**Volume per atom and band gap in crystals of space group P-42m, computed values**

For 13 crystals of space group P-42m, volume per atom and band gap were computed using r2SCAN in VASP, and the results are collected below.

| crystal | volume per atom (Å³) | band gap (eV) |
|---|---|---|
| CaBe6CdS8 | 17.6 | 3.413 |
| YAl2GaN4 | 12.4 | 2.293 |
| Li2VCuS4 | 23.5 | 1.433 |
| Ag2HgI4 | 38.4 | 1.398 |
| AlGa2InAs4 | 24.1 | 0.927 |
| Si14GeSn | 21.1 | 0.497 |
| AlIn7As8 | 27.7 | 0.371 |
| Si6GeSn | 22.0 | 0.325 |
| ZrHf2NbO8 | 11.0 | 0.000 |
| SiGe5Sn2 | 25.3 | 0.000 |
| Si5Sn2C | 20.2 | 0.000 |
| GeSnPb6 | 38.5 | 0.000 |
| Cu3AsSe2S2 | 19.8 | 0.000 |

Ag2HgI4 and GeSnPb6 have nearly the same volume per atom (38.4 Å³ and 38.5 Å³) but clearly different band gaps: 1.398 eV and 0.000 eV. Here the volume per atom gives no useful hint about the band gap.